# Comparison of films with (11-20) faces by calculated band gap and mean nearest-neighbour distance

Listed below are the band gap and mean nearest-neighbour distance of 12 films with (11-20) faces, as calculated with PBE in VASP.

| crystal | crystal structure | film | band gap (eV) | mean nearest-neighbour distance (Å) |
|---|---|---|---|---|
| SiPbC2(11-20) | P6_3mc | 8.5 Å | 0.000 | 1.951 |
| CoNi2Si6(11-20) | P-3m1 | 3.8 Å | 0.000 | 2.303 |
| NaCrSe2(11-20) | R-3m | 5.7 Å | 0.000 | 2.590 |
| Ag3Au(11-20) | R-3m | 5.9 Å | 0.000 | 2.815 |
| La2Se2S(11-20) | P-6m2 | 7.0 Å | 0.806 | 2.805 |
| MgZrN2(11-20) | R-3m | 9.7 Å | 1.369 | 2.111 |
| ScInCdO4(11-20) | R3m | 8.7 Å | 1.444 | 2.102 |
| MgCd3Te2Se2(11-20) | P3m1 | 9.0 Å | 1.617 | 2.672 |
| LiO(11-20) | P6_3/mmc | 7.9 Å | 1.870 | 1.752 |
| Al3Ga2As2P3(11-20) | R3m | 4.0 Å | 1.967 | 2.342 |
| MgZn4SeS4(11-20) | R3m | 3.9 Å | 2.991 | 2.293 |
| Li4BrCl3(11-20) | R-3m | 3.7 Å | 4.937 | 2.311 |

The mean nearest-neighbour distance is largest for Ag3Au(11-20) (2.815 Å) and smallest for LiO(11-20) (1.752 Å). For the crystals considered here, mean nearest-neighbour distance and band gap vary largely independently of each other. A similar mean nearest-neighbour distance does not imply a similar band gap, as shown by CoNi2Si6(11-20) (2.303 Å, 0.000 eV) and Li4BrCl3(11-20) (2.311 Å, 4.937 eV).